**Point defects in crystals that contain chlorine and their maximum atomic spin moment and maximum gap near the Fermi level**

The table lists the maximum atomic spin moment and maximum gap near the Fermi level of 6 point defects in crystals that contain chlorine. All values were calculated with RPBE in SIESTA. The structures used here come from an earlier relaxation with PBEsol.

```
crystal        crystal structure                                                                 defect  max. spin moment of an atom (μB)  max. gap near the Fermi level (eV)
PbCl2                          –                                                        7.14% Te, sheet                              0.63                                2.52
LuYCl6                         –                                      Te-doped, sheet, cell of 32 atoms                              0.90                                2.62
CdHClO                    P6_3mc                                           Cd vacancy, cell of 31 atoms                              0.33                                3.09
Cs4IClF2                    P4/m                                             Se-doped, cell of 32 atoms                              0.78                                3.41
K2BrCl                      R-3m                                           Cl vacancy, cell of 27 atoms                              0.13                                3.87
Cs3Rb3IBr2Cl3               Cmm2  Cs vacancy (next to 2 Br, 4 Cl, 4 Cs, 2 I and 2 Rb), cell of 35 atoms                              0.19                                4.78
```

The largest maximum gap near the Fermi level in the table belongs to the Cs vacancy in Cs3Rb3IBr2Cl3, at 4.78 eV. The smallest belongs to PbCl2 with 7.14% Te, at 2.52 eV. Compare the maximum gap near the Fermi level with the maximum atomic spin moment. Where the maximum gap near the Fermi level is larger, the maximum atomic spin moment tends to be smaller. An exception is Te-doped LuYCl6. Its maximum gap near the Fermi level of 2.62 eV is larger than the 2.52 eV of PbCl2 with 7.14% Te. Its maximum atomic spin moment of 0.90 μB is larger than the 0.63 μB of PbCl2 with 7.14% Te.